Below you will find maximum atomic spin moment and gap between filled and empty levels of 9 point defects in crystals that contain chlorine. The numbers come from HSE06@PBE calculations run in GPAW 26.7.0. We did not relax the structures in this step. That had already been done with PBEsol.

| crystal | crystal structure | defect | max. spin moment of an atom (μB) | gap between filled and empty levels (eV) |
|---|---|---|---|---|
| K2BrCl | P4/mmm | Br vacancy, cell of 31 atoms | 0.01 | 0.68 |
| Sr2NCl | R-3m | Cl vacancy, +1% biaxial strain in the (0001) plane, cell of 27 atoms | 0.01 | 0.91 |
| LiCl | Immm | Cl vacancy, −2% biaxial strain in the (110) plane, cell of 31 atoms | 0.02 | 1.65 |
| Li6BrCl5 | P2/m | Cl vacancy (site 2 of 3), cell of 23 atoms | 0.02 | 0.82 |
| Li4NCl | C2/m | Pb-doped, −1.5% biaxial strain in the (10-10) plane, cell of 24 atoms | 0.12 | 0.84 |
| NaClO3 | P2_1/m | Se-doped, cell of 30 atoms | 0.16 | 1.73 |
| CsCl | CsCl type | Cl interstitial, cell of 33 atoms | 0.23 | 1.81 |
| BaCl2 | Pnma | 6.25% Te | 0.32 | 1.27 |
| CsHClF | Ima2 | O-doped, cell of 32 atoms | 0.44 | 3.61 |

In most cases a larger maximum atomic spin moment goes along with a larger gap between filled and empty levels. The trend breaks for the Cl vacancy in Li6BrCl5 and the Cl vacancy in Sr2NCl. With 0.02 μB against 0.01 μB, the maximum atomic spin moment of the Cl vacancy in Li6BrCl5 is larger, while its gap between filled and empty levels of 0.82 eV is smaller than the 0.91 eV of the Cl vacancy in Sr2NCl. For gap between filled and empty levels, the range runs from 0.68 eV for the Br vacancy in K2BrCl up to 3.61 eV for O-doped CsHClF.